Density, lattice parameter a and band gap across a set of crystals with the half-Heusler structure that contain gold

We calculated the density, lattice parameter a and band gap of 6 crystals with the half-Heusler structure that contain gold with MS2, running the calculations in GPAW 26.7.0. The table gathers the results. The mean atomic mass was not calculated in the usual sense. You can get it from the formula alone.

```
crystal,density (g/cm³),a (Å),mean atomic mass (u),band gap (eV)
ScAuSi,7.702,6.152,90,0.39
MgAuSn,8.571,6.411,113,0.00
ScAuGe,8.702,6.215,105,0.28
TiGaAu,9.524,6.031,105,0.64
ZrGaAu,9.804,6.236,119,0.66
HfGaAu,12.447,6.193,148,0.58
```

In this table, band gap and density tend to move in the same direction, with a larger band gap in most cases pairing with a higher density. ScAuSi and MgAuSn run against this tendency. ScAuSi has the larger band gap of the two (0.39 eV and 0.00 eV), while its density is lower (7.702 g/cm³ and 8.571 g/cm³).